Calculated density and volume per atom are given for 9 crystals that contain germanium, using rev-vdW-DF2 as implemented in VASP 6.6.1.

\begin{tabular}{lrrr}
\hline
crystal & structure & density (g/cm³) & volume per atom (Å³) \\
\hline
GeSn3O4 & I4mm & 6.0 & 17.048 \\
Ge8TeSe5S2 & Pm & 5.1 & 23.586 \\
NbSi7Ge4C4 & P3m1 & 4.4 & 14.908 \\
Ge4AsS2Cl & Pm & 4.3 & 22.274 \\
CuGe2SnO5 & P3m1 & 5.1 & 14.755 \\
Zn2GeSn3O6 & P4mm & 5.3 & 16.988 \\
ZrSi4Ge3C2 & R3m & 4.5 & 16.384 \\
Ge4S3O & Pm & 4.2 & 19.784 \\
Si2GeC & P3m1 & 3.7 & 15.872 \\
\hline
\end{tabular}

In this set, density and volume per atom appear unrelated. Density equals the mean atomic mass divided by the volume per atom. With mass in u and volume in Å³, multiplying by 1.6605 gives g/cm³.

We find the smallest volume per atom for CuGe2SnO5, 14.755 Å³, and the largest for Ge8TeSe5S2, 23.586 Å³. A mean volume per atom of 21.881 Å³ is found for the 3 crystals that contain sulfur. The remaining crystals average 15.992 Å³.